### Reading a table of maximum gap near the Fermi level and change in volume per atom for silicon-doped crystals

Here we look at 11 silicon-doped crystals. For each one, the maximum gap near the Fermi level and change in volume per atom were computed with r2SCAN, using VASP 6.6.1, and the results are collected in the table.

```
crystal        crystal structure                      defect  max. gap near the Fermi level (eV)  change in volume (%)
Li3BN2                  P4_2/mnm  Si-doped, cell of 24 atoms                               0.799                 5.892
CdP2                      I4_122  Si-doped, cell of 24 atoms                               0.922                 0.632
Li4Zn4As3P                 P-43m  Si-doped, cell of 24 atoms                               0.970                −0.568
Al3Ga3SbAs3P2               P31m  Si-doped, cell of 36 atoms                               1.293                −0.084
AuPS4                        I-4  Si-doped, cell of 24 atoms                               1.364                 1.115
AlInAsP                     Pmm2  Si-doped, cell of 32 atoms                               1.377                −0.025
RbNa2BO3                    Pmmn  Si-doped, cell of 28 atoms                               1.577                 4.719
B6As                        R-3m  Si-doped, cell of 28 atoms                               2.211                 3.933
ScGaN2                      P3m1  Si-doped, cell of 36 atoms                               2.381                −0.266
GaPbBO4                     Pnma  Si-doped, cell of 28 atoms                               2.748                −5.391
BPO4                         I-4  Si-doped, cell of 48 atoms                               7.570                 4.733
```

Knowing the maximum gap near the Fermi level of a crystal in this table tells you little about its change in volume per atom. Splitting the table helps here. Crystals that contain oxygen, 3 in all, average 3.965 eV in maximum gap near the Fermi level, and the rest average 1.415 eV. The largest maximum gap near the Fermi level belongs to Si-doped BPO4 (7.570 eV), the smallest to Si-doped Li3BN2 (0.799 eV).